# Crystals that contain nitrogen: mean nearest-neighbour distance and density

Calculations with LAK in VASP 6.6.1 give the mean nearest-neighbour distance and density of the 11 crystals that contain nitrogen listed in the table below. The mean atomic mass in the table is not a result of the calculations. It follows directly from the formula.

```
crystal            mean nearest-neighbour distance (Å)  density (g/cm³)  mean atomic mass (u)
TaN (rock salt)                                  2.219           14.810                  97.5
W3MoN4 (P-6m2)                                   2.199           13.937                  87.9
VWN2 (Pmm2)                                      2.132           11.375                  65.7
SrCa2SbN (P4/mmm)                                2.694            3.997                  60.7
ZnIn2SnN4 (Pm)                                   2.091            6.438                  58.7
ScAl2In3N6 (P31m)                                1.998            5.250                  44.0
GaN (rock salt)                                  2.126            7.237                  41.9
InP2N3 (Cm)                                      1.751            4.129                  36.5
YSc4N5 (Immm)                                    2.270            4.541                  33.9
Al3AsN2 (P3m1)                                   1.985            3.634                  30.6
NaNO3 (R-3c)                                     1.478            2.425                  17.0
```

A higher density mostly goes together with a higher mean atomic mass in this table, although some crystals depart from this. GaN is an exception: its density is higher than that of SrCa2SbN (7.237 g/cm³ against 3.997 g/cm³), yet its mean atomic mass is lower, 41.9 u against 60.7 u. Comparing SrCa2SbN with GaN, the lower density of SrCa2SbN despite its heavier atoms follows entirely from its larger volume per atom, 25.2 Å³ against 9.6 Å³. Mean atomic mass divided by volume per atom gives the density, and here the denominator dominates. Of all the crystals in the table, TaN has the highest density, 14.810 g/cm³, and NaNO3 the lowest, 2.425 g/cm³.